# Calculated values of density, formation energy and mean nearest-neighbour distance for crystals that contain niobium

Calculations with r2SCAN-L, performed in VASP, yield the density, formation energy and mean nearest-neighbour distance of the 12 crystals that contain niobium listed below. The mean atomic mass given in the table is not a result of the calculations but follows directly from the chemical formula.

| crystal | density (g/cm³) | mean atomic mass (u) | formation energy (eV/atom) | mean nearest-neighbour distance (Å) |
|---|---|---|---|---|
| NbGaPt (half-Heusler) | 10.733 | 119.2 | −0.617 | 2.619 |
| Nb3Sn (Pm-3n) | 8.800 | 99.4 | −0.175 | 2.735 |
| ZrNbC2 (R-3m) | 7.142 | 52.0 | −0.867 | 2.278 |
| NbPt (CsCl type) | 13.970 | 144.0 | −0.265 | 2.812 |
| Nb3AlCu2 (P4/mmm) | 7.717 | 72.1 | −0.072 | 2.768 |
| TiNbC2 (R-3m) | 6.371 | 41.2 | −0.863 | 2.198 |
| TaNbGe (I4/mmm) | 10.974 | 115.5 | −0.301 | 2.679 |
| NbInPt (half-Heusler) | 10.874 | 134.3 | −0.457 | 2.713 |
| ScNbC2 (R-3m) | 5.708 | 40.5 | −0.787 | 2.254 |
| TiNb2Si2 (P4/mbm) | 6.195 | 58.0 | −0.732 | 2.514 |
| Nb3Pt (Pm-3n) | 11.286 | 118.4 | −0.394 | 2.669 |
| TaNb3C4 (Pm-3m) | 9.349 | 63.5 | −0.663 | 2.242 |

The largest mean nearest-neighbour distance in the table belongs to NbPt, with 2.812 Å, and the smallest to TiNbC2, with 2.198 Å. Crystals with a larger mean nearest-neighbour distance tend to have a higher formation energy as well. Of ZrNbC2 and TaNb3C4, it is ZrNbC2 that has the larger mean nearest-neighbour distance (2.278 Å, against 2.242 Å for TaNb3C4). Its formation energy, however, is lower: −0.867 eV/atom against −0.663 eV/atom.